This data set lists the outward shift of the neighbours and maximum shift of a host atom of 9 sodium vacancies, all calculated with PET-MAD-S 1.6 in UPET.

| crystal | crystal structure | defect | mean outward shift of neighbours (Å) | max. shift of a host atom (Å) |
|---|---|---|---|---|
| Na2Li4InSb | R-3m | Na vacancy, cell of 31 atoms | -0.1 | 0.621 |
| Na2CdSn | P6_3/mmc | Na vacancy, cell of 31 atoms | -0.1 | 0.456 |
| NaAu2 | cubic Laves | Na vacancy, cell of 23 atoms | 0.0 | 0.236 |
| NaCuSe | P4/nmm | Na vacancy, cell of 23 atoms | 0.0 | 0.096 |
| NaCu2 | cubic Laves | Na vacancy, cell of 47 atoms | 0.0 | 0.126 |
| NaAg2 | cubic Laves | Na vacancy, cell of 23 atoms | 0.0 | 0.186 |
| NaPt3B | P6/mmm | Na vacancy (20-fold site), cell of 29 atoms | 0.0 | 0.348 |
| NaCuAs | P6_3/mmc | Na vacancy, cell of 23 atoms | 0.0 | 0.013 |
| Na2Cd3S4 | P-43m | Na vacancy (site 1 of 2), cell of 35 atoms | 0.0 | 0.142 |

The maximum shift of a host atom and the outward shift of the neighbours tend to run in opposite directions here: a larger maximum shift of a host atom usually comes with a smaller outward shift of the neighbours. The maximum shift of a host atom ranges from 0.013 Å for the Na vacancy in NaCuAs to 0.621 Å for the Na vacancy in Na2Li4InSb.